Mean nearest-neighbour distance and band gap of crystals that contain indium

Here we list mean nearest-neighbour distance and band gap for 14 crystals that contain indium. The calculations used r2SCAN+D3(BJ) and were run in the unnamed plane-wave code.

```
crystal           mean nearest-neighbour distance (Å)  band gap (eV)
Al2GaInO6 (R3)                                  1.912            4.1
ScAlIn2O6 (Cm)                                  1.974            3.1
AlGa2In3N6 (Cm)                                 1.979            1.1
Ga4In2SeS5 (Cm)                                 2.389            1.5
GaInS3 (R3c)                                    2.407            0.9
AlInSe2 (Cm)                                    2.485            1.9
In4TeSeS2 (Cm)                                  2.582            1.0
InSe (P6_3/mmc)                                 2.643            0.9
GaInTe3 (Cmc2_1)                                2.674            0.8
In2SbAs (P3m1)                                  2.686            0.0
GaInSb2 (R3m)                                   2.691            0.0
GaInSb2 (P3m1)                                  2.695            0.0
GaInTeSe2 (R3m)                                 2.714            0.0
InCuAu2 (P-6m2)                                 2.731            0.0
```

- ScAlIn2O6 and AlGa2In3N6 have nearly the same mean nearest-neighbour distance (1.974 Å and 1.979 Å). Their band gap differs clearly: 3.1 eV against 1.1 eV.
- In most cases, the band gap is smaller where the mean nearest-neighbour distance is larger. This is a tendency, not a rule.
- Compare AlInSe2 and AlGa2In3N6. AlInSe2 has the larger mean nearest-neighbour distance, 2.485 Å against 1.979 Å. But its band gap is larger, 1.9 eV against 1.1 eV.
- For the 4 crystals that contain aluminium, the band gap averages 2.5 eV. For the remaining crystals it averages 0.5 eV.